Listed here are 10 crystals of space group R3m that contain sulfur together with their density and volume per atom, which were computed with PET-MAD-S 1.6+D3(BJ) using UPET.

| crystal | density (g/cm³) | volume per atom (Å³) |
|---|---|---|
| Zn3Cd2S5 | 4.5 | 21.4 |
| InS | 4.7 | 26.2 |
| Zn5Se2S3 | 4.7 | 20.5 |
| Zn7Se3S4 | 4.7 | 20.6 |
| Cd5Se2S3 | 5.2 | 26.3 |
| Zn4HgSe2S3 | 5.5 | 21.7 |
| ZnHgS2 | 6.1 | 22.3 |
| BiSbTe2S | 6.7 | 30.5 |
| Bi4Te3S3 | 7.3 | 30.1 |
| Hg5Se2S3 | 7.7 | 27.1 |

The volume per atom ranges from 20.5 Å³ for Zn5Se2S3 up to 30.5 Å³ for BiSbTe2S. In general, a higher density goes along with a larger volume per atom in this set. This is not without exceptions. Zn5Se2S3, whose density of 4.7 g/cm³ is higher than that of Zn3Cd2S5 (4.5 g/cm³), has a volume per atom of 20.5 Å³, which is smaller than the 21.4 Å³ of Zn3Cd2S5. The comparison of Zn4HgSe2S3 with InS yields an exception too, because the density of Zn4HgSe2S3 is higher (5.5 g/cm³ against 4.7 g/cm³) and yet its volume per atom is smaller, 21.7 Å³ as opposed to 26.2 Å³ for InS. All densities here follow from the relation density = mean atomic mass / volume per atom, where a mass in u and a volume in Å³ give g/cm³ once the ratio is multiplied by 1.6605. Averaged over the 5 entries that contain zinc, the volume per atom is 21.3 Å³, compared with 28.0 Å³ for the rest.